**Band gap and ionisation energy of films with (11-20) faces**

This table gives calculated values of band gap and ionisation energy for 10 films with (11-20) faces. The calculations were done with PBEsol+D3 in GPAW. Before these calculations, the crystal structures were relaxed with a different method, r2SCAN.

```
crystal,crystal structure,film,band gap (eV),ionisation energy (eV)
Al2GaN3(11-20),P-3m1,5.8 Å,0.27,4.688
InAlSb2(11-20),R3m,9.0 Å,0.87,4.674
HgZnTe2(11-20),R3m,11.1 Å,0.89,5.074
Al2InBP4(11-20),P3m1,9.4 Å,0.92,5.026
ZnHgTeSe(11-20),R3m,8.6 Å,1.13,5.270
ZnHgTeS(11-20),P3m1,8.6 Å,1.21,5.578
AlP(11-20),wurtzite,9.7 Å,1.86,5.782
GaInP2(11-20),P3m1,4.0 Å,1.86,5.684
MgCd2Te2Se(11-20),P3m1,4.5 Å,2.48,5.705
MgSe(11-20),wurtzite,6.3 Å,2.78,6.048
```

In most cases, a crystal whose ionisation energy is higher also has a larger band gap. Not every pair follows this. The band gap of Al2GaN3(11-20) (0.27 eV) is smaller than that of InAlSb2(11-20) (0.87 eV), even though Al2GaN3(11-20) has a higher ionisation energy, 4.688 eV against 4.674 eV. Averaged over the 4 crystals that contain aluminium, the ionisation energy is 5.043 eV, compared with 5.560 eV for the remaining crystals.